Calculated mean nearest-neighbour distance and minimum direct gap for films with (10-10) faces

This table lists the mean nearest-neighbour distance and minimum direct gap of 12 films with (10-10) faces, as calculated with PBE in VASP.

| crystal | crystal structure | film | mean nearest-neighbour distance (Å) | minimum direct gap (eV) |
|---|---|---|---|---|
| AlAs(10-10) | wurtzite | 10.5 Å | 2.44 | 1.7 |
| Si5SnC6(10-10) | P31m | 4.8 Å | 1.83 | 0.6 |
| InP(10-10) | wurtzite | 3.6 Å | 2.52 | 1.7 |
| Al5GaN6(10-10) | P31m | 4.7 Å | 1.84 | 1.9 |
| ZnS(10-10) | P6_3mc | 11.1 Å | 2.27 | 0.9 |
| InN(10-10) | wurtzite | 6.2 Å | 2.09 | 0.6 |
| MgO(10-10) | wurtzite | 5.7 Å | 1.90 | 3.0 |
| LiCl(10-10) | – | 14 Å, Cl at the surface | 2.33 | 5.8 |
| ZnSe(10-10) | wurtzite | 10.5 Å | 2.43 | 1.6 |
| NaS(10-10) | P-62m | 17.7 Å | 2.49 | 1.2 |
| TiTl2As2S6(10-10) | P-3 | 17.2 Å | 2.41 | 1.2 |
| CdSe(10-10) | wurtzite | 15.2 Å | 2.65 | 1.0 |

There is no clear link between minimum direct gap and mean nearest-neighbour distance among these crystals.